Calculations with PBEsol in VASP provided the defect formation energy and maximum atomic spin moment of the 8 point defects in crystals that contain barium in the table.

```
crystal     crystal structure                                           defect  defect formation energy (eV)  max. spin moment of an atom (μB)
BaSrTiO4                 I4mm                     Ba vacancy, cell of 34 atoms                           8.1                             0.143
BaB2S4                     Cc  B-on-S antisite (site 1 of 4), cell of 28 atoms                           3.7                             0.250
Ba2TiSnO6                Amm2                     Sn vacancy, cell of 39 atoms                          10.5                             0.279
Ba2SiO4                  Pnma      Ba vacancy (20-fold site), cell of 27 atoms                           8.5                             0.349
Ba3ZrSn2O9             P4/mmm                     Sn vacancy, cell of 29 atoms                          11.0                             0.438
Ba3TiMoO8                 R3m       Ba vacancy (6-fold site), cell of 25 atoms                           9.6                             0.468
Ba2ZrTiO6                Pmm2                     Ti vacancy, cell of 39 atoms                          14.8                             0.598
BaCoO3               P6_3/mmc                      O vacancy, cell of 29 atoms                           2.3                             0.918
```

Sorting the crystals by maximum atomic spin moment does not produce any clear ordering in defect formation energy. The highest defect formation energy in the table is found for the Ti vacancy in Ba2ZrTiO6, with 14.8 eV. The lowest defect formation energy is that of the O vacancy in BaCoO3, with 2.3 eV. For the 4 crystals that contain titanium, the mean defect formation energy is 10.8 eV. For the remaining crystals it is 6.4 eV.

Defect energies are for the neutral charge state and for exchange of atoms with the elements in their pure form.